**Calculated bulk modulus, volume per atom and Poisson's ratio of crystals of three elements**

The table below lists the bulk modulus, volume per atom and Poisson's ratio of 13 crystals of three elements, which we calculate with PET-OMat-S in UPET.

| crystal | bulk modulus (GPa) | volume per atom (Å³) | Poisson's ratio |
|---|---|---|---|
| Hf3VSi8 (C222) | 141.8 | 15.4 | 0.2254 |
| Al2AsP (Pm) | 73.9 | 22.2 | 0.2576 |
| NbMoSi (P-62m) | 208.3 | 15.6 | 0.2719 |
| Ta2NbCo9 (P-3m1) | 217.2 | 12.0 | 0.2722 |
| AlGa2Co2 (P-3m1) | 132.4 | 13.8 | 0.2842 |
| Li2TlPb (Heusler) | 30.7 | 21.9 | 0.2944 |
| Mn2Ni9Pt (P4/mmm) | 183.2 | 11.6 | 0.2949 |
| WSn3O8 (Immm) | 184.3 | 12.6 | 0.3111 |
| Li4WO4 (I4/m) | 77.5 | 10.7 | 0.3139 |
| ScInN2 (I-42d) | 125.5 | 15.4 | 0.3386 |
| Mn2HgSi (P4/mmm) | 110.6 | 14.2 | 0.3400 |
| Al2NiRh (Heusler) | 170.6 | 12.9 | 0.3951 |
| NiAg2Sn (Pmn2_1) | 97.7 | 17.0 | 0.4088 |

In this table, Poisson's ratio and volume per atom show no clear relation.